**Computed minimum direct gaps for crystals that contain zirconium**

This table lists the minimum direct gaps of 9 crystals that contain zirconium, calculated with r2SCAN in the unnamed code. All geometries were relaxed with PBEsol first, and the values here were calculated on those. Unlike the other columns, the mean atomic mass is simply worked out from each formula.

<table>
<tr><th>crystal</th><th>structure</th><th>mean atomic mass (u)</th><th>minimum direct gap (eV)</th></tr>
<tr><td>ZrHf3O8</td><td>Amm2</td><td>62.9</td><td>5.070</td></tr>
<tr><td>Zr2Hf4SiGeO16</td><td>P-4m2</td><td>52.2</td><td>4.538</td></tr>
<tr><td>KScZr2O6</td><td>Amm2</td><td>36.2</td><td>4.283</td></tr>
<tr><td>Ba2CaZr3O9</td><td>Cmmm</td><td>48.8</td><td>4.053</td></tr>
<tr><td>Zr3TiO8</td><td>I-42m</td><td>37.5</td><td>3.992</td></tr>
<tr><td>BaSrZrTiO6</td><td>P4_2/m</td><td>46.0</td><td>2.951</td></tr>
<tr><td>ZrTiPb2O6</td><td>Amm2</td><td>64.9</td><td>2.639</td></tr>
<tr><td>ZrHfTi2O8</td><td>Pmm2</td><td>41.1</td><td>2.630</td></tr>
<tr><td>ZrTiPb2O6</td><td>P4/mcc</td><td>64.9</td><td>2.433</td></tr>
</table>

Sorting by minimum direct gap doesn't bring the mean atomic mass into any clear order here. On average, the minimum direct gap is 2.929 eV for the 5 crystals that contain titanium and 4.486 eV for the rest.

Keep in mind that these results say nothing about whether each crystal can be made. Some are known only from calculations.